## Survey of maximum gap near the Fermi level and maximum atomic spin moment across point defects in crystals that contain selenium

This table reports calculated maximum gap near the Fermi level and maximum atomic spin moment for 8 point defects in crystals that contain selenium. All values come from PBE calculations performed in GPAW.

```
crystal     crystal structure                               defect  max. gap near the Fermi level (eV)  max. spin moment of an atom (μB)
Sc2MnSe4               spinel         Mn vacancy, cell of 27 atoms                                 0.6                              4.00
Li2ZnSnSe4                I-4           Fe-doped, cell of 32 atoms                                 0.6                              3.15
NaBiTeSe                 P3m1           Co-doped, cell of 32 atoms                                 0.3                              1.95
PdSeO3                      –  Se vacancy, sheet, cell of 19 atoms                                 0.4                              0.32
Al2SeS                      –    Sb-doped, sheet, cell of 36 atoms                                 1.2                              0.21
In2SeS                      –                      11.1% Sb, sheet                                 1.1                              0.20
GaInSe2                     –  In vacancy, sheet, cell of 31 atoms                                 1.0                              0.14
GaIn3Se2S2                 Pm           Cd-doped, cell of 32 atoms                                 1.3                              0.08
```

Crystals with a larger maximum gap near the Fermi level tend to have a smaller maximum atomic spin moment, although the trend is not without exceptions. The Mn vacancy in Sc2MnSe4 and Co-doped NaBiTeSe go against this tendency. The Mn vacancy in Sc2MnSe4 has the larger maximum gap near the Fermi level of the two (0.6 eV against 0.3 eV). Yet its maximum atomic spin moment is larger: 4.00 μB against 1.95 μB.

The largest maximum gap near the Fermi level in the table belongs to Cd-doped GaIn3Se2S2, with 1.3 eV. At the other end of the range lies Co-doped NaBiTeSe, with 0.3 eV. The mean maximum gap near the Fermi level is 1.2 eV for the 3 entries that contain sulfur and 0.6 eV for all other entries.